## Results table: density and mean nearest-neighbour distance of crystals that contain sulfur

For 10 crystals that contain sulfur, the density and mean nearest-neighbour distance were calculated in CP2K 2026.2 at the optB88-vdW level and are listed below.

```
crystal           density (g/cm³)  mean nearest-neighbour distance (Å)
ReWTe3S (P3m1)              8.715                                 2.65
PdPtTe2S2 (Pm)              7.699                                 2.55
Hf3Se2S4 (P-3m1)            6.499                                 2.60
MoSeS (P-3m1)               5.789                                 2.49
ReSnS4 (P-6m2)              5.774                                 2.53
TaNb2ReS8 (P2/m)            5.731                                 2.46
RhSBr (Pmmn)                5.293                                 2.43
AlAgS2 (P3m1)               4.404                                 2.43
WS3 (P6/mmm)                4.167                                 2.35
Li2GeS3 (Cc)                2.463                                 2.28
```

- Of all entries, ReWTe3S has the largest mean nearest-neighbour distance at 2.65 Å, while Li2GeS3 has the smallest at 2.28 Å.
- By and large, density increases along with mean nearest-neighbour distance across these crystals.
- Compare Hf3Se2S4 with PdPtTe2S2. The mean nearest-neighbour distance of Hf3Se2S4 is larger (2.60 Å against 2.55 Å), yet its density (6.499 g/cm³) is lower than that of PdPtTe2S2 (7.699 g/cm³).